# Calculated minimum direct gaps for crystals that contain lead

The table lists minimum direct gaps for 8 crystals that contain lead, calculated with LDA in GPAW. Structural relaxation was carried out in advance with r2SCAN, and the values were calculated for those structures. The mean atomic mass in the table comes from the formula of each crystal rather than from the calculations.

| crystal | minimum direct gap (eV) | mean atomic mass (u) |
|---|---|---|
| Pb2Sb2Te3S2 (Cm) | 0.42 | 122.76 |
| Ga2PbTe4 (Cccm) | 0.76 | 122.44 |
| MgPb2Se2S (P3m1) | 0.54 | 104.78 |
| ZnPbSeS (P3m1) | 1.06 | 95.90 |
| Ba2HfPbO6 (P4/mmm) | 1.60 | 75.63 |
| Zn5PbSe3S3 (Cm) | 1.35 | 72.27 |
| PbZrO3 (Amm2) | 2.80 | 69.28 |
| Mg3Zn2Pb3S8 (C2/m) | 1.25 | 67.61 |

In most pairs of crystals, the one with the higher mean atomic mass has the smaller minimum direct gap. The comparison of Ba2HfPbO6 with Mg3Zn2Pb3S8 runs against the tendency: the mean atomic mass of Ba2HfPbO6 is higher (75.63 u against 67.61 u), whereas its minimum direct gap is larger (1.60 eV against 1.25 eV). In minimum direct gap, the table spans from Pb2Sb2Te3S2, at 0.42 eV, up to PbZrO3, at 2.80 eV.